This table contains calculated values of the formation energy, band gap and mean nearest-neighbour distance for 11 crystals that contain potassium. The calculations were made with TPSS in VASP. The mean atomic mass is not a calculated result but follows from the formula.

```
crystal	formation energy (eV/atom)	mean atomic mass (u)	band gap (eV)	mean nearest-neighbour distance (Å)
KNbCdWO6 (F-43m)	-1.965	52.4	0.00	2.141
KCaNbWO6 (F-43m)	-2.422	45.2	0.00	2.146
KCdF3 (cubic perovskite)	-2.409	41.7	3.34	2.409
KYMgN2 (P-4m2)	-0.686	36.1	1.11	2.425
KHgF3 (cubic perovskite)	-1.925	59.3	0.70	2.482
K2PtBr6 (Fm-3m)	-1.064	83.6	1.37	2.777
K2GeSnSb2 (P3m1)	-0.308	85.5	0.24	3.068
KZn2 (cubic Laves)	0.216	56.6	0.00	3.074
KGaIn2 (F-43m)	0.054	84.6	0.00	3.258
KIn3 (Fm-3m)	0.015	95.9	0.00	3.338
KPb2 (cubic Laves)	-0.117	151.2	0.00	3.567
```

Where the formation energy is higher, the mean nearest-neighbour distance is usually larger too. An exception is KZn2: its formation energy is higher than that of KPb2 (0.216 eV/atom against −0.117 eV/atom), yet its mean nearest-neighbour distance is smaller (3.074 Å against 3.567 Å).